**On the band gaps of crystals that contain copper**

What follows is a table of 10 crystals that contain copper together with their band gaps. The values are not measured but calculated, using AM05 as implemented in VASP 6.6.1. All structures had first been relaxed with r2SCAN, and the present calculations were carried out on these relaxed structures. The column of mean atomic masses is derived from the formulae and does not depend on the calculations.

| crystal | band gap (eV) | mean atomic mass (u) |
|---|---|---|
| Ba2CuO2F (R-3m) | 2.31 | 65 |
| CuCSN (P6_3mc) | 2.03 | 30 |
| Al3CuP2Se2 (P-4m2) | 0.94 | 46 |
| NaCu7O4 (C2/m) | 0.84 | 44 |
| Cu7AgO4 (C2/m) | 0.48 | 51 |
| Ta3Co2Cu (P4/mmm) | 0.00 | 121 |
| Cu4SiGeTe6 (Cm) | 0.00 | 93 |
| NiCu4 (R-3m) | 0.00 | 63 |
| Cu2HgSnS4 (I-42m) | 0.00 | 72 |
| Cu3Ir (Cmmm) | 0.00 | 96 |

A mean band gap of 1.21 eV is found for the 3 crystals that contain oxygen, and of 0.42 eV for the rest. A tendency can be seen between the two properties, in that a larger band gap usually comes with a lower mean atomic mass. A departure from this tendency is seen for Ba2CuO2F and NaCu7O4. Of the two, Ba2CuO2F has the larger band gap, 2.31 eV compared with 0.84 eV, whereas its mean atomic mass, 65 u, is higher than the 44 u of NaCu7O4.